This entry gives band gap and electron affinity for 10 sheets that contain selenium. The values come from r2SCAN calculations in VASP.

| crystal | band gap (eV) | electron affinity (eV) |
|---|---|---|
| TiPt2TeSe4S | 0.2 | 4.75 |
| Zr2HfSe6 | 0.9 | 5.06 |
| Al4Se3S | 2.3 | 3.81 |
| Sc2TeSe2 | 0.9 | 4.84 |
| Bi2Sb4Te6Se3 | 0.8 | 4.54 |
| ZrSn2Se6 | 0.6 | 5.61 |
| Pt3Se4S2 | 1.6 | 4.43 |
| Pt3Se2S4 | 1.9 | 4.49 |
| W2SeS3 | 1.8 | 3.88 |
| HfSn3Se2S6 | 0.8 | 5.76 |

A larger band gap mostly goes with a smaller electron affinity in this table. HfSn3Se2S6 goes against this: its band gap is larger than that of TiPt2TeSe4S (0.8 eV against 0.2 eV), yet its electron affinity is larger (5.76 eV against 4.75 eV).

Zr2HfSe6 and Bi2Sb4Te6Se3 do not follow the trend either. The band gap of Zr2HfSe6 (0.9 eV) is larger than that of Bi2Sb4Te6Se3 (0.8 eV), but the electron affinity of Zr2HfSe6 (5.06 eV) is larger than the electron affinity of Bi2Sb4Te6Se3 (4.54 eV). The mean band gap is 0.6 eV over the 3 crystals that contain tellurium. Over the others it is 1.4 eV.